## Calculated band gap and effective electron mass of crystals that contain selenium

In VASP, with r2SCAN+D4, the band gap and effective electron mass were calculated for 12 crystals that contain selenium, and the table reports the results. Structures used here come from an earlier relaxation with r2SCAN+D3(BJ).

```
crystal       structure  band gap (eV)  electron mass (mₑ)
In6Se5S              Cm          0.886                 0.1
BiSbTeSe2           R3m          0.767                 0.1
GaIn3Te2SeS          Cm          0.792                 0.1
Ga2In2Te2SeS         Cm          0.710                 0.1
Sb2TeSeS            R3m          0.752                 0.1
BiSb3Te5Se           Cm          0.322                 0.1
Ga5In3Se6S2        P3m1          1.220                 0.2
GaIn3Se3S            Cm          0.950                 0.2
In4TeSeS2            Cm          1.003                 0.2
In4SeS3              P1          1.532                 0.3
BiSeBr             Pnma          1.901                 0.3
La2SeCl2F2         R-3m          3.069                 0.9
```

The effective electron mass and the band gap tend to rise together: crystals with a larger effective electron mass mostly show a larger band gap. Of the entries, 6 contain tellurium, and their mean band gap is 0.724 eV, compared with 1.593 eV for the remaining crystals.